# Table of defect formation energy and maximum gap near the Fermi level for point defects in crystals that contain silicon

The table covers 8 point defects in crystals that contain silicon. For each one it lists the defect formation energy and maximum gap near the Fermi level, as calculated in VASP with PBEsol.

| crystal | crystal structure | defect | defect formation energy (eV) | max. gap near the Fermi level (eV) |
|---|---|---|---|---|
| Si7Ge3 | Imm2 | Si-on-Ge antisite (site 1 of 2), cell of 30 atoms | 0.02 | 0.51 |
| Si | Cmcm | Si vacancy (site 2 of 2), +1% biaxial strain in the (11-20) plane, cell of 31 atoms | 3.00 | 0.55 |
| Si4SnC5 | I-4m2 | Si-on-C antisite (site 2 of 3), cell of 50 atoms | 3.08 | 0.85 |
| HfSiGe4N8 | C2/m | Ge vacancy (6-fold site), cell of 27 atoms | 4.37 | 1.25 |
| Li4Cd2SiGeO8 | Pm | Li vacancy (site 1 of 2), cell of 31 atoms | 5.40 | 2.61 |
| Si3Ge3N8 | P-6 | Li interstitial, cell of 29 atoms | 1.24 | 2.96 |
| SiGeO4 | P-42_1m | Si-on-Ge antisite, cell of 24 atoms | -2.98 | 3.08 |
| Ga2Si2O7 | C2/m | H interstitial, cell of 34 atoms | 1.66 | 3.44 |

If we sort the table by maximum gap near the Fermi level, the H interstitial in Ga2Si2O7 comes out on top with 3.44 eV and the Si-on-Ge antisite in Si7Ge3 at the bottom with 0.51 eV. For this set of crystals, maximum gap near the Fermi level and defect formation energy appear to be unrelated. The 3 crystals that contain oxygen have a mean maximum gap near the Fermi level of 3.04 eV. For the others the mean is 1.22 eV. The defects are neutral, and their energies are for atoms exchanged with the pure elements.